The table holds band gap and electron affinity for 7 films with (010) faces that contain oxygen. The values come from WC calculations run in SIESTA.

| crystal | crystal structure | film | band gap (eV) | electron affinity (eV) |
|---|---|---|---|---|
| CaO2(010) | C2/c | 3.5 Å | 2.813 | 2.297 |
| SnSiO4(010) | Cmmm | 9.7 Å | 0.998 | 6.074 |
| La3B3Se2O7(010) | – | 8 Å, Se at the surface | 1.644 | 3.314 |
| YScO3(010) | P2_1/m | 7.5 Å | 3.621 | 0.978 |
| LaBO3(010) | – | 8 Å, O at the surface | 3.801 | 2.357 |
| PbCO3(010) | Pnma | 7.7 Å | 3.330 | 3.257 |
| La3B3S2O7(010) | – | 8 Å, S at the surface | 2.025 | 3.033 |

The tendency is clear but not strict: a larger electron affinity usually means a smaller band gap. Compare LaBO3(010) with CaO2(010): electron affinity 2.357 eV against 2.297 eV, band gap 3.801 eV against 2.813 eV. The electron affinity of LaBO3(010) is larger, yet its band gap is larger. The electron affinity hardly separates La3B3Se2O7(010) (3.314 eV) from PbCO3(010) (3.257 eV). Their band gap does: 1.644 eV against 3.330 eV. Band gap ranges from 0.998 eV for SnSiO4(010) to 3.801 eV for LaBO3(010).